## Crystals that contain zinc: computed band gap, volume per atom and formation energy

We calculated the band gap, volume per atom and formation energy of 7 crystals that contain zinc. The method was PBEsol, and the program was GPAW 26.7.0. The results are in the table. No calculation was needed for the mean atomic mass. The formula fixed it. Calculated with PBEsol, band gaps are usually too small compared with measurement.

```
crystal            band gap (eV)  volume per atom (Å³)  formation energy (eV/atom)  mean atomic mass (u)
ZnGa2S4 (P1)                1.61                 20.56                     −0.7373                    48
K4ZnP2 (C222_1)             1.17                 30.52                     −0.3661                    41
Zn3CdSe4 (Pm)               0.94                 23.71                     −0.6272                    78
Mg2ZnHgTe3Se (Pm)           0.28                 30.51                     −0.5648                    97
Mg2ZnHgO4 (P4mm)            0.00                 11.29                     −1.6790                    47
ZnCd (WC type)              0.00                 17.50                      0.0985                    89
ZnAg2SnO4 (P-3m1)           0.00                 13.84                     −0.7755                    58
```

Band gap and volume per atom tended to rise together. A larger band gap usually came with a larger volume per atom. The tendency failed for ZnGa2S4 and Mg2ZnHgTe3Se. ZnGa2S4 had a larger band gap (1.61 eV against 0.28 eV). But its volume per atom of 20.56 Å³ was smaller than the 30.51 Å³ of Mg2ZnHgTe3Se.